Table of band gap and mean nearest-neighbour distance for crystals that contain indium

This table gives calculated values of the band gap and mean nearest-neighbour distance for 9 crystals that contain indium. The calculations were carried out with PBEsol in ABINIT.

| crystal | structure | band gap (eV) | mean nearest-neighbour distance (Å) |
|---|---|---|---|
| In2Pt | antifluorite | 0.000 | 2.76 |
| HfInCu2 | Heusler | 0.000 | 2.74 |
| GaInAg2Te4 | I-4 | 0.193 | 2.69 |
| Ga3InSb4 | P-4m2 | 0.000 | 2.68 |
| In4BiSbP2 | Pmm2 | 0.000 | 2.66 |
| InSi | wurtzite | 0.000 | 2.55 |
| Al3InAs2P2 | P-4m2 | 1.211 | 2.43 |
| ScInN2 | P2/m | 1.555 | 2.25 |
| TaInO4 | P2/c | 3.661 | 1.96 |

In this set, In2Pt stands at the top in mean nearest-neighbour distance, with 2.76 Å, and TaInO4 at the bottom, with 1.96 Å. The band gap and the mean nearest-neighbour distance tend to move in opposite directions: most crystals with a larger band gap have a smaller mean nearest-neighbour distance. Not every pair follows this rule. With 0.193 eV against 0.000 eV, GaInAg2Te4 has a larger band gap than InSi, but its mean nearest-neighbour distance is larger: 2.69 Å compared with 2.55 Å.

Measured band gaps are usually larger than those calculated with PBEsol.